The table lists the work function and surface energy of 16 films that contain molybdenum. All values were calculated with PBEsol in Quantum ESPRESSO 7.5.

```
crystal          crystal structure    film  work function (eV)  surface energy (J/m²)
ZrAlMoN3(110)                 I4mm   6.5 Å               3.135                   1.45
TiMo5(100)                    P2/m  10.9 Å               3.928                   3.51
TaMo(100)                     Cmmm   8.0 Å               3.989                   3.49
WMoN(100)                    I-4m2   8.5 Å               4.140                   2.28
MoN(11-20)                 WC type  10.0 Å               4.348                   2.25
WMoSi4(100)                   C2/m   7.8 Å               4.510                   2.68
WMo2Si2Ge4(001)               C2/m  12.5 Å               4.521                   1.67
VMo2Si5Ge(010)                  Cm   4.5 Å               4.594                   2.19
NbW2Mo2(010)                  Fmmm   9.0 Å               4.637                   3.17
NbWMo(010)                    Fmm2   9.0 Å               4.651                   3.04
ZrMoTe8(100)                  P422   6.5 Å               4.651                   0.24
Nb2Mo3(110)                 I4/mmm   6.7 Å               4.658                   2.99
WMo(010)                      Imma   6.7 Å               4.842                   3.45
Ni4Mo(001)                    I4/m   7.0 Å               4.843                   2.95
Ta2Co9Mo(0001)                R-3m   6.1 Å               5.082                   3.14
Co2MoB4(001)                  Immm  12.4 Å               5.135                   2.67
```

No consistent relation between the work function and the surface energy appears in this set. Compare NbW2Mo2(010) and ZrMoTe8(100). Work function: 4.637 eV and 4.651 eV. Surface energy: 3.17 J/m² and 0.24 J/m². Similar work function, different surface energy.